Films with (001) faces compared by density of states near the Fermi level and surface energy

Calculations with PBEsol in SIESTA 5.4.2 supplied the density of states near the Fermi level and surface energy shown for the 13 films with (001) faces in this table.

```
crystal        crystal structure    film  DOS within 0.2 eV of the Fermi level (states/eV per atom)  surface energy (J/m²)
Ta(001)                      bcc  16.4 Å                                                       1.12                  2.958
VNiPt(001)                  C2/c  10.7 Å                                                       0.89                  2.587
Pt(001)                      fcc   7.8 Å                                                       1.83                  2.483
Pd(001)                      fcc  17.4 Å                                                       2.15                  1.974
Ni2RuSi6(001)               Immm  17.4 Å                                                       0.34                  1.940
VC(001)                rock salt   4.1 Å                                                       0.48                  1.821
CoNiSi2(001)                P2_1   8.8 Å                                                       0.48                  1.694
Ti3CN2(001)               I4/mmm  12.7 Å                                                       0.35                  1.474
CuAg(001)                 P4/nmm   7.2 Å                                                       0.29                  1.293
AuSn4(001)                  Ccce  13.3 Å                                                       0.50                  0.715
Sr2CuO4(001)              I4/mmm  12.2 Å                                                       0.74                  0.621
SbTe2I(001)                 Pmma   5.7 Å                                                       0.35                  0.308
CsO2(001)                 I4/mmm  14.3 Å                                                       2.27                  0.138
```

No consistent pattern links the density of states near the Fermi level to the surface energy among these crystals. A near match in surface energy (1.974 J/m² for Pd(001), 1.940 J/m² for Ni2RuSi6(001)) does not carry over to the density of states near the Fermi level, which is 2.15 states/eV per atom for Pd(001) and 0.34 states/eV per atom for Ni2RuSi6(001).